Crystals that contain nickel: volume per atom and density of states near the Fermi level

Below are volume per atom and density of states near the Fermi level of 12 crystals that contain nickel. None of the values is measured. They were computed in SIESTA with LDA.

| crystal | structure | volume per atom (Å³) | DOS within 0.2 eV of the Fermi level (states/eV per atom) |
|---|---|---|---|
| InNiAg | I4mm | 15.278 | 0.5 |
| Al6Ni2Ru | P-3m1 | 15.114 | 0.5 |
| Al4Ni | R-3m | 14.152 | 0.4 |
| HfNiRuSi2 | Cccm | 13.907 | 0.4 |
| NiRu2Si6 | Immm | 13.885 | 0.4 |
| NiRuSi4 | P4/mmm | 13.712 | 0.3 |
| Ni2PdPt | R3m | 12.515 | 1.6 |
| Ni3RuSi3Ge | Pm | 12.319 | 0.2 |
| NiRh2 | Immm | 12.279 | 1.6 |
| Al5Ni4Cu | P-6m2 | 11.981 | 0.4 |
| FeNiPd | Imm2 | 11.863 | 0.7 |
| NiSi | P2_13 | 10.901 | 0.3 |

At the top of the volume per atom range is InNiAg, with 15.278 Å³. At the bottom is NiSi, with 10.901 Å³. Knowing the density of states near the Fermi level of a crystal here says little about its volume per atom.

With LDA, volumes usually fall slightly below measured ones. Densities rise slightly above measured values.